Here we consider 9 crystals of space group Cmcm and report their formation energy, linear thermal expansion coefficient at 300 K and shear modulus, which were calculated at the r2SCAN level with VASP 6.6.1. The mean atomic mass listed in the table follows from the formula alone and was not computed.

```
crystal  formation energy (eV/atom)  mean atomic mass (u)  linear thermal expansion at 300 K (×10⁻⁶/K)  shear modulus (GPa)
MgSO4                       -2.1531                  20.1                                         12.0                 58.1
VAlO4                       -2.8767                  23.7                                          5.5                 75.2
VGaO4                       -2.3564                  30.8                                          6.2                 63.1
CdSO4                       -1.5642                  34.7                                          5.8                 29.6
TiSi                        -0.7947                  38.0                                          7.8                 97.1
VInO4                       -2.3056                  38.3                                          4.7                 45.8
ZrSi                        -0.9834                  59.7                                          7.4                 96.6
NbSi                        -0.6098                  60.5                                          7.5                106.2
HfSi                        -0.8501                 103.3                                          7.3                100.2
```

The shear modulus ranges from 29.6 GPa for CdSO4 to 106.2 GPa for NbSi. On the whole, the shear modulus is higher where the formation energy is higher, although the trend is not strict. An example of an exception is provided by CdSO4 and VAlO4. The formation energy is higher for CdSO4 (-1.5642 eV/atom) than for VAlO4 (-2.8767 eV/atom), but the shear modulus is lower for CdSO4, at 29.6 GPa against 75.2 GPa. For the 5 entries that contain oxygen, the mean shear modulus comes to 54.4 GPa. The other entries average 100.0 GPa.